# Calculated work function and mean nearest-neighbour distance of films with (001) faces that contain germanium

We calculated the work function and mean nearest-neighbour distance of 11 films with (001) faces that contain germanium with PBE, using CP2K, and collect the results in the table below.

\begin{tabular}{lrrrr}
\hline
crystal & crystal structure & film & work function (eV) & mean nearest-neighbour distance (Å) \\
\hline
Ni4Si3Ge(001) & – & 11 Å, Ge at the surface & 4.6 & 2.295 \\
CoNiSiGe(001) & – & 9 Å, Co at the surface & 4.5 & 2.336 \\
Ni4SiGe3(001) & – & 12 Å, Si at the surface & 4.4 & 2.337 \\
AlNi3Ge2(001) & – & 9 Å, Al at the surface & 3.8 & 2.353 \\
NiGe(001) & – & 9 Å, Ge at the surface & 4.2 & 2.368 \\
RuGe(001) & P2\_13 & 4.8 Å & 4.8 & 2.425 \\
V2WGe6(001) & C222 & 6.6 Å & 4.4 & 2.569 \\
TiSiGe(001) & C2/c & 10.9 Å & 4.1 & 2.572 \\
TiW2Si2Ge(001) & – & 12 Å, Ti at the surface & 3.0 & 2.624 \\
TiGe2(001) & Fddd & 8.8 Å & 4.0 & 2.627 \\
Lu2Hf3Ge10(001) & – & 9 Å, Lu at the surface & 3.5 & 2.705 \\
\hline
\end{tabular}

In general, the mean nearest-neighbour distance decreases as the work function increases, so that a larger work function mostly goes with a smaller mean nearest-neighbour distance. For RuGe(001) and Ni4SiGe3(001) the trend is reversed: RuGe(001) has the larger work function of the two (4.8 eV against 4.4 eV), while its mean nearest-neighbour distance is larger (2.425 Å against 2.337 Å). Another deviation is found when V2WGe6(001) is compared with AlNi3Ge2(001). The larger work function belongs to V2WGe6(001) (4.4 eV, compared with 3.8 eV for AlNi3Ge2(001)), but the mean nearest-neighbour distance of V2WGe6(001), 2.569 Å, is larger than that of AlNi3Ge2(001), 2.353 Å. Separating the 3 crystals that contain titanium from the rest gives mean values of the work function of 3.7 eV and 4.3 eV, respectively.